# Computed band gap and electron affinity for selected single layers

In the table, 12 single layers appear with their band gap and electron affinity. Each value was calculated with r2SCAN in GPAW. Before these calculations, the crystal structures had been relaxed with PBEsol.

| crystal | band gap (eV) | electron affinity (eV) |
|---|---|---|
| PtSnS4 | 1.5 | 4.91 |
| SnSe2 | 1.1 | 5.19 |
| NaAlI4 | 2.2 | 3.97 |
| GeSnSe4 | 0.5 | 5.53 |
| BiBrO | 2.9 | 4.60 |
| GaTe | 1.9 | 3.68 |
| GeO | 2.6 | 3.25 |
| SrBi2Te4 | 1.5 | 4.27 |
| Bi2Se3 | 1.2 | 4.94 |
| CaI2 | 4.3 | 2.67 |
| TiCdBr6 | 1.8 | 5.56 |
| PtSe2 | 1.6 | 4.38 |

Of all entries, TiCdBr6 had the largest electron affinity (5.56 eV) and CaI2 the smallest electron affinity (2.67 eV). The table showed a tendency for the band gap to be smaller in crystals whose electron affinity was larger. This did not hold for BiBrO and GaTe. Although the electron affinity was larger for BiBrO (4.60 eV) than for GaTe (3.68 eV), the band gap of BiBrO (2.9 eV) was larger than that of GaTe (1.9 eV). We split the table into the 3 crystals that contain tin and the others. The mean electron affinity was 5.21 eV for the first group and 4.15 eV for the second.